Band gaps computed for crystals of space group I-42d

Calculations with evGW@r2SCAN in VASP 6.6.1 give the band gaps of the 7 crystals of space group I-42d shown in the table. All structures had been relaxed with PBEsol before these calculations were made. The mean atomic mass follows from the formula alone and is not computed.

```
crystal,mean atomic mass (u),band gap (eV)
MgZnO2,30,5.097
ZnSiP2,39,2.092
AlAgO2,42,2.992
AlAgS2,50,3.531
ZnSiAs2,61,1.732
MgGeAs2,62,1.891
ZnGeAs2,72,1.222
```

The band gap is largest for MgZnO2 and smallest for ZnGeAs2, at 5.097 eV and 1.222 eV respectively. A larger band gap mostly goes with a lower mean atomic mass in this table. Compare AlAgS2 and ZnSiP2: the band gap is 3.531 eV for AlAgS2 and 2.092 eV for ZnSiP2, so AlAgS2 has the larger band gap. Its mean atomic mass, however, is higher: 50 u against 39 u. The mean band gap is 1.615 eV over the 3 crystals that contain arsenic and 3.428 eV over the rest.